For 6 films that contain zirconium, the table reports the ionisation energy and band gap as calculated with PBE in CP2K. Before these calculations, a relaxation with r2SCAN fixed the crystal structures.

| crystal | crystal structure | film | ionisation energy (eV) | band gap (eV) |
|---|---|---|---|---|
| ZrGeO4(010) | Cmmm | 13.4 Å | 7.4 | 1.2 |
| ZrTiO4(100) | Pmma | 9.7 Å | 6.5 | 2.2 |
| ZrO2(100) | P4_2/nmc | 7.2 Å | 6.0 | 3.5 |
| ZrHfO4(010) | Pmmn | 7.1 Å | 6.0 | 3.5 |
| ZrCoBi(110) | half-Heusler | 11.0 Å | 4.0 | 0.1 |
| Zr2HfTiO8(010) | Cmmm | 10.3 Å | 6.9 | 1.6 |

The band gap and the ionisation energy show no clear relation in this table. The ionisation energy ranges from 4.0 eV for ZrCoBi(110) to 7.4 eV for ZrGeO4(010).